We calculate the Drude plasma energy and lattice parameter c of 8 crystals of the WC type with PBEsol in the unnamed code and collect the values in the table below. The mean atomic mass is not a result of the calculations but follows from the formula.

| crystal | mean atomic mass (u) | Drude plasma energy (eV) | c (Å) |
|---|---|---|---|
| AgPt | 151.5 | 7.010 | 4.7276 |
| InAg | 111.3 | 7.479 | 4.5347 |
| LiAg | 57.4 | 7.542 | 4.4103 |
| CdPd | 109.4 | 6.673 | 4.3993 |
| LiPd | 56.7 | 6.321 | 4.1497 |
| AlNi | 42.8 | 6.178 | 3.7849 |
| TaAs | 127.9 | 1.845 | 3.4561 |
| PtTe | 161.3 | 5.227 | 3.1512 |

Crystals with a larger lattice parameter c mostly have a higher Drude plasma energy as well. Compare AgPt with LiAg: AgPt has the larger lattice parameter c (4.7276 Å versus 4.4103 Å) but the lower Drude plasma energy (7.010 eV versus 7.542 eV).